Table of density and band gap for crystals of space group Cmmm that contain fluorine

Below are density and band gap of 15 crystals of space group Cmmm that contain fluorine. All values were calculated with PBE in CP2K.

| crystal | density (g/cm³) | band gap (eV) |
|---|---|---|
| CuBiF4 | 5.93 | 0.000 |
| MgHgF4 | 5.67 | 2.060 |
| Cd2SnF6 | 5.66 | 2.216 |
| CaHgF4 | 5.12 | 2.480 |
| Sr2OF2 | 4.26 | 2.771 |
| CuAsF4 | 4.19 | 0.000 |
| CaCdF4 | 3.88 | 4.438 |
| CaZnF4 | 3.53 | 4.880 |
| LuSc2F9 | 3.38 | 5.619 |
| Sc2BiF9 | 3.37 | 4.786 |
| NaAsF4 | 3.17 | 2.385 |
| Ca3ZnF8 | 3.02 | 5.536 |
| Sc2InF9 | 2.98 | 5.186 |
| LaSc2F9 | 2.78 | 5.779 |
| YSc2F9 | 2.66 | 6.077 |

A higher density generally goes with a smaller band gap here, though not in every case. CaCdF4 and NaAsF4 go against this: CaCdF4 has the higher density (3.88 g/cm³ against 3.17 g/cm³) but the larger band gap (4.438 eV against 2.385 eV). Down the group, density rises at each step: CaZnF4 3.53 g/cm³, CaCdF4 3.88 g/cm³, CaHgF4 5.12 g/cm³. Density is highest for CuBiF4 (5.93 g/cm³) and lowest for YSc2F9 (2.66 g/cm³). The 5 crystals that contain scandium have a mean density of 3.03 g/cm³, the rest 4.44 g/cm³.

PBE usually gives volumes slightly larger than measured, and so densities slightly too low.